Crystals of four elements: volume per atom, formation energy, effective electron mass and density

Calculated values, revPBE+D3(BJ) in SIESTA 5.4.2: volume per atom, formation energy, effective electron mass and density for 10 crystals of four elements, one row per crystal.

| crystal | volume per atom (Å³) | formation energy (eV/atom) | electron mass (mₑ) | density (g/cm³) |
|---|---|---|---|---|
| Cd5HgSe3S3 (Pm) | 26.88 | −0.540 | 0.082 | 5.6 |
| CaMgTeSe (R3m) | 25.15 | −1.530 | 0.409 | 4.5 |
| Ga3SbAsP (Imm2) | 23.93 | −0.204 | 0.045 | 5.1 |
| MgCd2Te2Se (P3m1) | 31.31 | −0.456 | 0.106 | 5.2 |
| Cs2GePbI6 (P4/m) | 45.15 | −1.418 | 0.169 | 4.8 |
| Ga8Te2Se3S3 (P3m1) | 24.19 | −0.573 | 0.113 | 4.9 |
| Al8Te2Se3S3 (P3m1) | 23.91 | −0.632 | 0.645 | 3.5 |
| CsKCd2Cl6 (Fm-3m) | 29.30 | −1.693 | 0.241 | 3.5 |
| Cd5HgTe3S3 (Pm) | 29.34 | −0.400 | 0.070 | 5.9 |
| Cs2SnPbI6 (P4/mmm) | 47.88 | −1.539 | 0.108 | 4.7 |

I get the lowest formation energy for CsKCd2Cl6 (−1.693 eV/atom) and the highest formation energy for Ga3SbAsP (−0.204 eV/atom). The formation energy and the density tend to rise together in this table, although a few rows break the pattern. Compare Al8Te2Se3S3 and Cs2SnPbI6. The formation energy of Al8Te2Se3S3 is higher (−0.632 eV/atom against −1.539 eV/atom), and still its density is lower (3.5 g/cm³ against 4.7 g/cm³). Ga3SbAsP and Cd5HgSe3S3 likewise do not fit. I get a higher formation energy for Ga3SbAsP (−0.204 eV/atom) than for Cd5HgSe3S3 (−0.540 eV/atom), and still the density of Ga3SbAsP (5.1 g/cm³) is lower than that of Cd5HgSe3S3 (5.6 g/cm³). Mean formation energy: −1.550 eV/atom over the 3 crystals that contain caesium, −0.619 eV/atom over all others.